Calculated effective electron mass, elastic constant C11 and lattice parameter a for crystals with the zinc-blende structure

For 6 crystals with the zinc-blende structure, the effective electron mass, elastic constant C11 and lattice parameter a given below were calculated with PBE+D3(BJ) using CP2K.

| crystal | electron mass (mₑ) | C11 (GPa) | a (Å) |
|---|---|---|---|
| CdTe | 0.06 | 49.4 | 6.534 |
| AlSb | 0.32 | 81.1 | 6.160 |
| InP | 0.04 | 91.5 | 5.908 |
| GaAs | 0.02 | 106.4 | 5.701 |
| AlP | 0.32 | 130.8 | 5.453 |
| BAs | 0.29 | 274.8 | 4.777 |

Every crystal takes the opposite place in the order by elastic constant C11 to its place in the order by lattice parameter a. Of all entries, BAs has the highest elastic constant C11 (274.8 GPa) and CdTe has the lowest (49.4 GPa).